## Crystals of 5 elements: effective electron masses

The table below lists the effective electron masses of 6 crystals of 5 elements, which we calculate with r2SCAN+D4 in the unnamed plane-wave code. The calculations start from crystal structures relaxed with r2SCAN. The formula fixes the mean atomic mass, so this column does not depend on the calculations.

| crystal | structure | electron mass (mₑ) | mean atomic mass (u) |
|---|---|---|---|
| Li2AlInSeS3 | P1 | 0.369 | 41.35 |
| CuAg2Se3C3N3 | Cm | 0.470 | 49.52 |
| Mg4ZnHgSe2S4 | Cm | 0.244 | 54.11 |
| Mg3Zn2HgSe2S4 | Cm | 0.213 | 57.54 |
| MgZn4HgSe2S4 | Cm | 0.173 | 64.38 |
| Mg2ZnCd2HgTe6 | P1 | 0.123 | 108.75 |

CuAg2Se3C3N3 has the largest effective electron mass in the table, 0.470 mₑ, and Mg2ZnCd2HgTe6 has the smallest, 0.123 mₑ. In most cases, a crystal with a larger effective electron mass has a lower mean atomic mass. An exception is CuAg2Se3C3N3: its effective electron mass of 0.470 mₑ is larger than that of Li2AlInSeS3 (0.369 mₑ), while its mean atomic mass of 49.52 u is higher than that of Li2AlInSeS3 (41.35 u).